# Crystals of space group Pm-3n: density and lattice parameter a

The following table gathers calculated density and lattice parameter a for 11 crystals of space group Pm-3n. The calculations were performed in LAMMPS 22 Jul 2025 at the EAM level. The mean atomic mass requires no calculation, being determined by the composition.

```
crystal  density (g/cm³)  mean atomic mass (u)  a (Å)
ReW3               19.62                   184   5.00
Al3Pt               7.20                    69   5.03
PtW3               18.71                   187   5.10
Ta                 16.40                   181   5.27
PtMo3              12.50                   121   5.04
TiMo3               8.52                    84   5.08
TaMo3              11.79                   117   5.09
TaW3               18.21                   183   5.11
Ta3Au              16.21                   185   5.33
Ta3Pt              16.91                   184   5.25
AgMo3               9.91                    99   5.10
```

The extremes of density are found in ReW3 (19.62 g/cm³) and Al3Pt (7.20 g/cm³). There is a general tendency for the mean atomic mass to be higher in those crystals whose density is higher. Compare TaW3 with Ta3Au. With 18.21 g/cm³ against 16.21 g/cm³, TaW3 has a higher density, yet its mean atomic mass of 183 u is lower than the 185 u of Ta3Au. With a volume per atom of 18.9 Å³, against 16.7 Å³ for TaW3, Ta3Au is the less dense crystal, and this difference accounts for the result despite the heavier atoms of Ta3Au. For the other crystals the mean density is 12.43 g/cm³, while for the 3 that contain tungsten it is 18.85 g/cm³.